**Lattice parameter b, Fermi velocity and lattice parameter a of crystals of space group Pmmm**

The 11 crystals of space group Pmmm in this table are compared by lattice parameter b, Fermi velocity and lattice parameter a. The calculations used PBE and were run in VASP.

```
crystal  b (Å)  mean Fermi velocity (×10⁵ m/s)  a (Å)
CdSb     3.160                           11.76  3.097
AlCuRuW  4.351                            4.93  2.982
CoAgW2   3.967                            3.36  2.720
Fe2CoPt  3.432                            2.83  2.739
CaCuSeO  4.009                            4.95  3.963
Mn2HgGe  3.422                            2.91  2.896
ZrTiSi2  3.875                            4.34  3.783
TaNbRu2  3.403                            4.02  3.060
CoCuPt2  3.641                            3.38  2.741
Cu3Ru    3.771                            4.06  2.514
ZnNi2Re  3.700                            2.61  2.596
```

- As a rule, a higher Fermi velocity goes with a larger lattice parameter a, though not in every case.
- Compare Cu3Ru (Fermi velocity 4.06 ×10⁵ m/s, lattice parameter a 2.514 Å) with Mn2HgGe (Fermi velocity 2.91 ×10⁵ m/s, lattice parameter a 2.896 Å). The Fermi velocity is higher for Cu3Ru, but the lattice parameter a is smaller, contrary to the tendency.
- No crystal in the table exceeds the Fermi velocity of CdSb, which is 11.76 ×10⁵ m/s, and none falls below that of ZnNi2Re, which is 2.61 ×10⁵ m/s.